The table lists degree of spin polarisation near the Fermi level and lattice parameter a for 10 crystals with the half-Heusler structure. All values were calculated at the PBE level with CP2K.

```json
[
  {"crystal": "MnIrSb", "degree of spin polarisation (%)": 26.71, "a (Å)": 6.1527},
  {"crystal": "MnAuSn", "degree of spin polarisation (%)": 27.05, "a (Å)": 6.4097},
  {"crystal": "MnPdSb", "degree of spin polarisation (%)": 39.45, "a (Å)": 6.2686},
  {"crystal": "MnGaPt", "degree of spin polarisation (%)": 49.41, "a (Å)": 6.0144},
  {"crystal": "MnPtSb", "degree of spin polarisation (%)": 50.96, "a (Å)": 6.2772},
  {"crystal": "MnPtAs", "degree of spin polarisation (%)": 63.13, "a (Å)": 6.0278},
  {"crystal": "CoNiSi", "degree of spin polarisation (%)": 67.66, "a (Å)": 5.3827},
  {"crystal": "VNiSi", "degree of spin polarisation (%)": 87.40, "a (Å)": 5.4816},
  {"crystal": "MnPtP", "degree of spin polarisation (%)": 90.55, "a (Å)": 5.8691},
  {"crystal": "CuClF", "degree of spin polarisation (%)": 100.00, "a (Å)": 5.6468}
]
```

Where the lattice parameter a is larger, the degree of spin polarisation near the Fermi level is usually lower. The tendency does not hold for MnPtSb compared with MnIrSb. MnPtSb has the larger lattice parameter a, 6.2772 Å against 6.1527 Å. Its degree of spin polarisation near the Fermi level of 50.96 % is still higher than the 26.71 % of MnIrSb. Along MnPtP 90.55 %, MnPtAs 63.13 %, MnPtSb 50.96 %, every step down the group gives a lower value of degree of spin polarisation near the Fermi level.